## Density of states near the Fermi level and work function computed for a set of films with (100) faces

The values of density of states near the Fermi level and work function shown here for 15 films with (100) faces were obtained from calculations with LDA, run in VASP. All crystals were first relaxed with r2SCAN, and the calculations were then performed on the relaxed structures.

| crystal | crystal structure | film | DOS within 0.2 eV of the Fermi level (states/eV per atom) | work function (eV) |
|---|---|---|---|---|
| LaMg2Zn2(100) | I4/mmm | 8.6 Å | 0.849 | 3.49 |
| Ti2SiGe(100) | C2/m | 8.7 Å | 0.745 | 3.99 |
| KNi2Se2(100) | I4/mmm | 5.8 Å | 1.198 | 4.00 |
| LuCoCuP2(100) | I-4m2 | 7.5 Å | 0.537 | 4.20 |
| CeCu2Si2(100) | I4/mmm | 6.0 Å | 2.766 | 4.20 |
| ThPt2Si2(100) | P4/nmm | 8.5 Å | 0.609 | 4.29 |
| Cr2In(100) | I4/mmm | 9.0 Å | 0.748 | 4.31 |
| CaPd2Ge2(100) | I4/mmm | 8.5 Å | 0.547 | 4.32 |
| ZnAl4Ni(100) | I422 | 9.1 Å | 0.417 | 4.34 |
| AlCuAg(100) | I4mm | 7.8 Å | 0.300 | 4.38 |
| NiPdGe2(100) | Pmn2_1 | 5.3 Å | 0.450 | 4.68 |
| TiNiSiGe(100) | Pmn2_1 | 3.8 Å | 0.666 | 4.81 |
| Cu3Sn(100) | Pmmn | 6.4 Å | 0.369 | 4.86 |
| NiCu2Ag(100) | I-4m2 | 7.4 Å | 0.625 | 4.96 |
| AlCu3(100) | Pmmn | 8.3 Å | 0.391 | 5.06 |

Crystals with a larger work function tend to have a lower density of states near the Fermi level, though not in every case. The comparison of NiCu2Ag(100) with ZnAl4Ni(100) runs against the tendency: the work function of NiCu2Ag(100) is larger (4.96 eV against 4.34 eV), whereas its density of states near the Fermi level is higher (0.625 states/eV per atom against 0.417 states/eV per atom). Likewise, TiNiSiGe(100) has the larger work function when set against LuCoCuP2(100), at 4.81 eV versus 4.20 eV, while its density of states near the Fermi level, at 0.666 states/eV per atom, is higher than the 0.537 states/eV per atom of LuCoCuP2(100). Among these crystals, AlCu3(100) has the largest work function, 5.06 eV, and LaMg2Zn2(100) has the smallest, 3.49 eV.